The following table holds calculated bulk modulus and lattice parameter a for 9 crystals of space group P-43m that contain platinum. The unnamed code was used with r2SCAN for all of them.

```
crystal      bulk modulus (GPa)  a (Å)
Sc4PdPt3Sb4               119.6   6.35
Ti4NiPt3Ge4               164.3   5.87
AlGa7Pt4                  137.6   5.93
La4Pt4Bi3Sb                86.3   6.91
Sc4Pd3PtSb4               112.0   6.35
Y3ScPt4Bi4                 99.7   6.65
YSc3Pt4Bi4                106.0   6.54
La4Pt4BiSb3                89.2   6.86
Ti4Ni3PtGe4               160.7   5.71
```

La4Pt4Bi3Sb has the largest lattice parameter a, with 6.91 Å. Ti4Ni3PtGe4 has the smallest, with 5.71 Å. The lattice parameter a and the bulk modulus tend to move in opposite directions. There may be exceptions.

Not every pair follows the trend. For Ti4NiPt3Ge4, the lattice parameter a is 5.87 Å and the bulk modulus is 164.3 GPa. For Ti4Ni3PtGe4, they are 5.71 Å and 160.7 GPa. So Ti4NiPt3Ge4 has the larger lattice parameter a but the higher bulk modulus. Split the table into two groups. The 4 crystals that contain bismuth have a mean lattice parameter a of 6.74 Å. The rest have a mean of 6.04 Å.